Calculated band gaps for crystals of space group Cmm2

We calculated the band gaps for 9 crystals of space group Cmm2, using PBEsol in CP2K, and collected the results in the table that follows. Before any of this, the structures had been relaxed with a different method, r2SCAN. Unlike the other columns, the mean atomic mass follows from the formula alone.

| crystal | mean atomic mass (u) | band gap (eV) |
|---|---|---|
| W3Mo5 | 128.9 | 0.0 |
| Zr2Ta5NbSi4 | 107.7 | 0.0 |
| Ta2WMoSi8 | 72.2 | 0.0 |
| TaVIr2O8 | 62.0 | 0.3 |
| TiNbSiGe | 60.4 | 0.0 |
| Sr2Ca2As2O | 60.2 | 1.1 |
| Ta2MoO8 | 53.3 | 1.2 |
| Hf2SiSnO8 | 52.6 | 2.9 |
| V2MoO8 | 29.6 | 0.9 |

On the whole, the larger the band gap, the lower the mean atomic mass, as a rule rather than without fail. An exception is Ta2MoO8: its band gap is larger than that of V2MoO8 (1.2 eV against 0.9 eV), yet its mean atomic mass is higher (53.3 u against 29.6 u). If you split the table, the 5 crystals that contain oxygen come to a mean band gap of 1.3 eV, and the rest to 0.0 eV.